### Computed maximum shift of a host atom and maximum gap near the Fermi level of point defects in crystals that contain aluminium

For 9 point defects in crystals that contain aluminium we calculated the maximum shift of a host atom and maximum gap near the Fermi level with PBE+D3(BJ) in the unnamed plane-wave code, and the table collects the results.

| crystal | crystal structure | defect | max. shift of a host atom (Å) | max. gap near the Fermi level (eV) |
|---|---|---|---|---|
| AlCl3 | C2/m | Li interstitial, +2.4% biaxial strain in the (001) plane, cell of 33 atoms | 0.071 | 4.91 |
| Al8Se7S | Cm | Li interstitial, cell of 33 atoms | 0.159 | 1.20 |
| Al2GaInN4 | P-42m | In vacancy, cell of 31 atoms | 0.052 | 1.14 |
| Al4Se3S | P3m1 | Se-on-S antisite, cell of 32 atoms | 0.049 | 1.10 |
| Al6Se5S | Cm | Se vacancy (site 1 of 5), cell of 35 atoms | 0.358 | 0.88 |
| AlInSe2 | Cm | Se vacancy (site 1 of 6), cell of 35 atoms | 0.621 | 0.84 |
| Al2TeSe | R3m | Al interstitial, cell of 53 atoms | 1.647 | 0.69 |
| Al2SeS | P-6m2 | Al-on-S antisite, cell of 72 atoms | 0.490 | 0.55 |
| AlB2PN2 | Cm | N vacancy (next to 2 B), cell of 35 atoms | 0.608 | 0.35 |

The maximum shift of a host atom spans from 0.049 Å for the Se-on-S antisite in Al4Se3S up to 1.647 Å for the Al interstitial in Al2TeSe. As a rough pattern, crystals with a larger maximum shift of a host atom tend to have a smaller maximum gap near the Fermi level, though not every pair follows it. Not every pair fits. For the Li interstitial in AlCl3 the maximum shift of a host atom is 0.071 Å and for the Se-on-S antisite in Al4Se3S it is 0.049 Å, so the Li interstitial in AlCl3 is ahead there. Its maximum gap near the Fermi level, however, is larger: 4.91 eV for the Li interstitial in AlCl3, 1.10 eV for the Se-on-S antisite in Al4Se3S.